## The electron affinity, ionisation energy and minimum direct gap of single layers as calculated

Here we gather the calculated electron affinity, ionisation energy and minimum direct gap of 7 single layers. Every value was obtained with r2SCAN+D3(BJ) using VASP. The structures used here were not relaxed with the same method but had been relaxed beforehand with PBEsol.

| crystal | electron affinity (eV) | ionisation energy (eV) | minimum direct gap (eV) |
|---|---|---|---|
| MgZnCl4 | 2.812 | 8.24 | 5.49 |
| GeP | 3.893 | 5.86 | 2.09 |
| Bi2Te3 | 4.238 | 5.58 | 1.49 |
| PbP | 4.721 | 5.55 | 0.83 |
| Bi2Se3 | 4.927 | 6.18 | 1.57 |
| CaZnCl4 | 3.326 | 8.30 | 5.07 |
| ZnCdCl4 | 3.196 | 8.16 | 4.96 |

The two ends of the table in minimum direct gap are MgZnCl4, with 5.49 eV, and PbP, with 0.83 eV, the former having the largest minimum direct gap and the latter the smallest minimum direct gap. If we order the crystals by minimum direct gap, we see that those with a larger minimum direct gap mostly also have a higher ionisation energy, though not in every case. Compare MgZnCl4 with CaZnCl4: MgZnCl4 has the larger minimum direct gap, 5.49 eV against 5.07 eV, while its ionisation energy of 8.24 eV is lower than the 8.30 eV of CaZnCl4. Averaged over the 3 crystals that contain chlorine, the minimum direct gap comes to 5.17 eV. The remaining crystals give a mean of 1.49 eV.